Formation energy and band gap of crystals that contain lanthanum

We start from a table of 8 crystals that contain lanthanum. The columns give the formation energy and band gap, which were obtained from vdW-DF-cx calculations run in SIESTA 5.4.2.

```
crystal                    formation energy (eV/atom)  band gap (eV)
LaIrGe (I4_1md)                               -0.7588            0.0
Li3La (Fm-3m)                                  0.2336            0.0
LaSc3 (Fm-3m)                                  0.0924            0.0
La2AlCu (P4/mmm)                              -0.1847            0.0
LaCuO3 (cubic perovskite)                     -2.2430            0.0
NaLaZr2O6 (Amm2)                              -3.4771            3.2
LaGaO3 (cubic perovskite)                     -2.8823            3.3
La2AlInO6 (R-3)                               -3.1861            4.0
```

As a rule, a larger band gap tends to come with a lower formation energy in this table, though not in every case. Compare LaGaO3 and NaLaZr2O6. LaGaO3 has the larger band gap, 3.3 eV against 3.2 eV. But its formation energy, -2.8823 eV/atom, is higher than the -3.4771 eV/atom of NaLaZr2O6. If we pick out the 4 crystals that contain oxygen, their mean formation energy is -2.9471 eV/atom, compared with -0.1544 eV/atom for the remaining ones. The highest formation energy in the table belongs to Li3La (0.2336 eV/atom). The lowest belongs to NaLaZr2O6 (-3.4771 eV/atom).